This table lists 7 films that contain sulfur together with their band gap, ionisation energy and electron affinity, each computed with TPSS as implemented in VASP. All structures had been optimised with r2SCAN before the present calculations.

```
crystal,crystal structure,film,band gap (eV),ionisation energy (eV),electron affinity (eV)
Cd3SeS2(010),Imm2,18.8 Å,1.310,5.782,4.472
Mg2SeS(100),Pmmn,9.4 Å,1.395,4.919,3.523
Pb5Se2S3(010),Immm,9.2 Å,0.997,4.468,3.471
Zn3SeS2(11-20),P3m1,7.7 Å,2.490,5.950,3.460
CdPb2S3(100),Immm,8.0 Å,1.477,4.619,3.143
BeS(10-10),wurtzite,8.9 Å,3.687,6.452,2.765
K2S(111),antifluorite,12.7 Å,2.305,3.166,0.860
```

On the whole, the data show an inverse tendency, with a smaller electron affinity mostly found alongside a larger band gap. Cd3SeS2(010) and Pb5Se2S3(010) run counter to this tendency. The band gap of Cd3SeS2(010) (1.310 eV) exceeds that of Pb5Se2S3(010) (0.997 eV), whereas the electron affinity of Cd3SeS2(010) (4.472 eV) is larger than that of Pb5Se2S3(010) (3.471 eV).